Below are densities of states near the Fermi level for 7 crystals of space group R3m. These are calculated values, obtained with LDA in VASP 6.6.1. Unlike the other columns, the mean atomic mass follows directly from the formula. Whether every crystal here can be made is not shown by these calculations. Some are known only on paper.

```
crystal       DOS within 0.2 eV of the Fermi level (states/eV per atom)  mean atomic mass (u)
Ti2Si3Sn2C3                                                       0.475                    45
Zr2Si3Sn2C3                                                       0.288                    54
Hf2Si3Sn2C3                                                       0.320                    71
MgGeSb2                                                           0.364                    85
In4As3N                                                           0.103                    87
ZnHgTeS                                                           0.075                   106
Ga3In2Bi2As3                                                      0.171                   108
```

The density of states near the Fermi level ranges from 0.075 states/eV per atom for ZnHgTeS to 0.475 states/eV per atom for Ti2Si3Sn2C3. Where the density of states near the Fermi level is higher, the mean atomic mass is mostly lower. An exception: MgGeSb2 has a higher density of states near the Fermi level than Zr2Si3Sn2C3 (0.364 states/eV per atom against 0.288 states/eV per atom), yet its mean atomic mass of 85 u is higher than the 54 u of Zr2Si3Sn2C3. Consider Ti2Si3Sn2C3 0.475 states/eV per atom, Zr2Si3Sn2C3 0.288 states/eV per atom, Hf2Si3Sn2C3 0.320 states/eV per atom. Only one element differs, moving down a group, but the density of states near the Fermi level goes up and down. Of the crystals listed, 3 contain carbon. Their mean density of states near the Fermi level is 0.361 states/eV per atom, against 0.178 states/eV per atom for the others.